### Results for crystals that contain oxygen: formation energy, band gap and density of states near the Fermi level

The table below lists formation energy, band gap and density of states near the Fermi level for 9 crystals that contain oxygen, all calculated with PBE in Quantum ESPRESSO.

\begin{tabular}{lrrrr}
\hline
crystal & structure & formation energy (eV/atom) & band gap (eV) & DOS within 0.2 eV of the Fermi level (states/eV per atom) \\
\hline
Nb3GeS4O & P-6m2 & -0.547 & 0.000 & 0.447 \\
CaIrSO2 & P4/mmm & -1.079 & 0.000 & 0.745 \\
RuGeO4 & Cmmm & -1.210 & 0.000 & 0.549 \\
WSnO4 & P4/mmm & -1.464 & 0.000 & 0.640 \\
SrCuO2 & P4/mmm & -1.710 & 0.000 & 0.185 \\
Zr2CO & R-3m & -1.830 & 0.000 & 0.300 \\
TaV2MoO6 & R3 & -2.101 & 0.000 & 0.443 \\
ZrNbPb2O6 & P4/mmm & -2.198 & 0.000 & 0.376 \\
Ba2ZrRuO6 & Fm-3m & -2.541 & 0.000 & 0.274 \\
\hline
\end{tabular}

On the whole, the formation energy follows the density of states near the Fermi level: a crystal with a higher density of states near the Fermi level usually has a higher formation energy. The tendency does not hold for ZrNbPb2O6 compared with SrCuO2. Although the density of states near the Fermi level of ZrNbPb2O6 is higher, at 0.376 states/eV per atom against 0.185 states/eV per atom, its formation energy of -2.198 eV/atom is lower than the -1.710 eV/atom of SrCuO2.